This table collects the change in volume per atom, distance to the site's neighbours and substitution energy of 11 point defects in crystals that contain tellurium. Each value was calculated in the unnamed code with PBE+D3(BJ).

```
crystal      crystal structure                                                            defect  change in volume (%)  mean distance to neighbours (Å)  substitution energy (eV)
Te6Br2O11                 Cmcm                                        Al-doped, cell of 38 atoms                  −0.2                            1.786                     −2.10
Zr2TeSe2S                 P3m1                                         I-doped, cell of 48 atoms                   0.4                            2.957                     −0.99
WTeSe                       Cm                                         V-doped, cell of 24 atoms                  −0.3                            2.629                     −0.40
In2TeSe                     P1                                         S-doped, cell of 32 atoms                  −0.6                            2.636                     −0.17
Sb2TeSe                   P3m1                                         S-doped, cell of 48 atoms                  −0.4                            2.728                     −0.04
BiSbTe2Se                   P1                                        Sn-doped, cell of 30 atoms                  −1.2                            2.992                      0.09
Pt4TeSe6S                 P3m1                                        Bi-doped, cell of 48 atoms                   1.3                            2.733                      0.35
Sc2TeSe                   P3m1                                         I-doped, cell of 36 atoms                   0.1                            3.002                      0.56
InSbTe2S                   R3m                                        As-doped, cell of 35 atoms                  −1.4                            2.914                      0.77
WMoTe4                  P2_1/m                                        Bi-doped, cell of 24 atoms                  −0.4                            2.856                      0.96
Ga2In2TeSe3                 Cm  P-doped, +1% biaxial strain in the (100) plane, cell of 32 atoms                  −1.7                            2.443                      1.33
```

Of all entries, I-doped Sc2TeSe shows the largest distance to the site's neighbours and Al-doped Te6Br2O11 the smallest, with values of 3.002 Å and 1.786 Å. The values in the table reveal no clear connection between distance to the site's neighbours and substitution energy. With a distance to the site's neighbours of 2.957 Å for I-doped Zr2TeSe2S and 2.914 Å for As-doped InSbTe2S, the two crystals are almost equal in this respect. Their substitution energy, however, is −0.99 eV and 0.77 eV.

All defects are treated as neutral, with energies given for atoms exchanged with the pure elements.